### Change in volume per atom and distance to the site's neighbours of point defects in crystals that contain silicon

Here we have calculated the change in volume per atom and distance to the site's neighbours for 9 point defects in crystals that contain silicon, using SevenNet-l3i5+D3(BJ) as the method and SevenNet 0.13.0 as the program, and collected the results in a table.

\begin{tabular}{lrrrr}
\hline
crystal & crystal structure & defect & change in volume (\%) & mean distance to neighbours (Å) \\
\hline
Y2SiGeO7 & Cm & Cl-doped, cell of 33 atoms & 2.75 & 2.1329 \\
CoSi & P2\_13 & 6.25\% Al & 1.86 & 2.5635 \\
Ti2SiGeO8 & Immm & Ta-doped, cell of 36 atoms & 1.44 & 1.9784 \\
SiGe3 & C2/m & Sn-doped, cell of 48 atoms & 1.25 & 2.5865 \\
SiGe9 & I-4m2 & Al-doped, cell of 50 atoms & 0.56 & 2.4850 \\
Si3SnO8 & Cmmm & 3.12\% N & 0.54 & 1.8103 \\
SiGeO4 & P2\_1 & N-doped, cell of 24 atoms & 0.29 & 1.7969 \\
Si3N4 & I-43d & 12.5\% O & -0.29 & 1.8129 \\
SiC & Cmmm & N-doped, cell of 28 atoms & -0.91 & 1.3491 \\
\hline
\end{tabular}

There is a clear trend between the change in volume per atom and the distance to the site's neighbours. On the whole, the crystals with a larger change in volume per atom also show a larger distance to the site's neighbours. An exception can be found in Cl-doped Y2SiGeO7 and Sn-doped SiGe3. With 2.75 %, Cl-doped Y2SiGeO7 has a larger change in volume per atom than Sn-doped SiGe3 with 1.25 %, yet its distance to the site's neighbours (2.1329 Å) is smaller than the distance to the site's neighbours of Sn-doped SiGe3 (2.5865 Å). Another case worth looking at is Ta-doped Ti2SiGeO8, whose change in volume per atom of 1.44 % is larger than the 0.56 % of Al-doped SiGe9, while its distance to the site's neighbours of 1.9784 Å is nevertheless smaller than the 2.4850 Å we find for Al-doped SiGe9. Of all the crystals listed, Sn-doped SiGe3 has the largest distance to the site's neighbours (2.5865 Å) and N-doped SiC the smallest (1.3491 Å).